Using GPAW 26.7.0 with PBEsol, we computed the formation energy and degree of spin polarisation near the Fermi level of 9 crystals that contain manganese. The table summarizes the results. Unlike the other columns, the mean atomic mass follows directly from the formula.

| crystal | structure | formation energy (eV/atom) | degree of spin polarisation (%) | mean atomic mass (u) |
|---|---|---|---|---|
| Sr2Mn2ZnPb3 | I4mm | 0.0775 | 24.6 | 121.51 |
| Y2MnCoPb2 | P-4m2 | -0.2070 | 31.3 | 117.68 |
| Mn2AlGaGe2 | P4mm | -0.1894 | 68.9 | 58.64 |
| MnNi | CsCl type | 0.0625 | 69.4 | 56.82 |
| MnPd | R-3m | 0.0991 | 48.1 | 80.68 |
| MnCuF4 | Cmmm | -1.8719 | 100.0 | 32.41 |
| Sr2Mn2ZnBi3 | I4mm | -0.1048 | 20.2 | 122.18 |
| Y2MnIrPb2 | P-4m2 | -0.3135 | 27.1 | 139.90 |
| Ti2MnSe2S2 | C2/m | -1.1380 | 38.0 | 53.25 |

In this set, the degree of spin polarisation near the Fermi level is highest for MnCuF4 (100.0 %) and lowest for Sr2Mn2ZnBi3 (20.2 %). As the mean atomic mass rises, the degree of spin polarisation near the Fermi level mostly drops, though not in every case. Mn2AlGaGe2 runs against this trend: its mean atomic mass is higher than that of Ti2MnSe2S2 (58.64 u against 53.25 u), yet its degree of spin polarisation near the Fermi level, at 68.9 %, is higher than the 38.0 % of Ti2MnSe2S2. For the 3 crystals that contain lead, the mean degree of spin polarisation near the Fermi level is 27.7 %, compared with 57.4 % for all other entries.